# Table of maximum atomic spin moment and volume per atom for crystals of space group Cmmm

I used VASP 6.6.1 with r2SCAN to calculate the maximum atomic spin moment and volume per atom for 9 crystals of space group Cmmm. The table gives the values I obtained. Unlike the other columns, the mean atomic mass comes from the formula and not from the calculations.

```json
[
  {"crystal": "V2AlB2", "mean atomic mass (u)": 30.1, "max. spin moment of an atom (μB)": 1.014, "volume per atom (Å³)": 10.25},
  {"crystal": "Ti3VO8", "mean atomic mass (u)": 26.9, "max. spin moment of an atom (μB)": 0.970, "volume per atom (Å³)": 10.29},
  {"crystal": "Ti2VWO8", "mean atomic mass (u)": 38.2, "max. spin moment of an atom (μB)": 2.053, "volume per atom (Å³)": 10.72},
  {"crystal": "HfVO4", "mean atomic mass (u)": 48.9, "max. spin moment of an atom (μB)": 1.021, "volume per atom (Å³)": 11.12},
  {"crystal": "NbRuO4", "mean atomic mass (u)": 43.0, "max. spin moment of an atom (μB)": 0.959, "volume per atom (Å³)": 11.20},
  {"crystal": "Fe2Ni9Pt", "mean atomic mass (u)": 69.6, "max. spin moment of an atom (μB)": 3.142, "volume per atom (Å³)": 11.21},
  {"crystal": "La3Al2FeO9", "mean atomic mass (u)": 44.7, "max. spin moment of an atom (μB)": 4.125, "volume per atom (Å³)": 11.24},
  {"crystal": "Al4CoPtRh2", "mean atomic mass (u)": 71.0, "max. spin moment of an atom (μB)": 1.211, "volume per atom (Å³)": 13.13},
  {"crystal": "LaNi4Pd", "mean atomic mass (u)": 80.0, "max. spin moment of an atom (μB)": 0.493, "volume per atom (Å³)": 14.88}
]
```

When I compared the mean atomic mass with the volume per atom, a higher mean atomic mass was most of the time linked to a larger volume per atom. For V2AlB2 and Ti3VO8, the relation is reversed. The mean atomic mass of V2AlB2 is higher (30.1 u against 26.9 u), but its volume per atom is smaller (10.25 Å³ against 10.29 Å³). For the 4 crystals that contain vanadium, I got a mean volume per atom of 10.59 Å³, compared with 12.33 Å³ for all other crystals in the table.